**Computed volume per atom, effective hole mass, shear modulus and transverse speed of sound for crystals that contain tantalum**

For 6 crystals that contain tantalum, the volume per atom, effective hole mass, shear modulus and transverse speed of sound given here were obtained from PBEsol calculations carried out with VASP.

| crystal | structure | volume per atom (Å³) | hole mass (mₑ) | shear modulus (GPa) | transverse speed of sound (km/s) |
|---|---|---|---|---|---|
| Ta2Zn2O7 | Fd-3m | 11.96 | 1.216 | 74 | 3.12 |
| YTaSi2O8 | I-4 | 9.89 | 1.492 | 105 | 4.06 |
| ScTaO4 | I-4m2 | 13.12 | 1.735 | 55 | 3.01 |
| LiTa2AgO6 | R32 | 11.39 | 1.883 | 72 | 2.95 |
| LuYTa2O8 | P2 | 11.83 | 1.891 | 74 | 2.89 |
| CaTa2O6 | P-31m | 13.23 | 2.022 | 53 | 2.75 |

The transverse speed of sound and the effective hole mass tend to move in opposite directions: where the transverse speed of sound is higher, the effective hole mass is mostly smaller. The tendency does not hold for every pair. YTaSi2O8 has the higher transverse speed of sound (4.06 km/s against 3.12 km/s for Ta2Zn2O7), yet its effective hole mass of 1.492 mₑ is larger than that of Ta2Zn2O7, at 1.216 mₑ. Among the entries, YTaSi2O8 has the highest transverse speed of sound at 4.06 km/s, while CaTa2O6 has the lowest, at 2.75 km/s.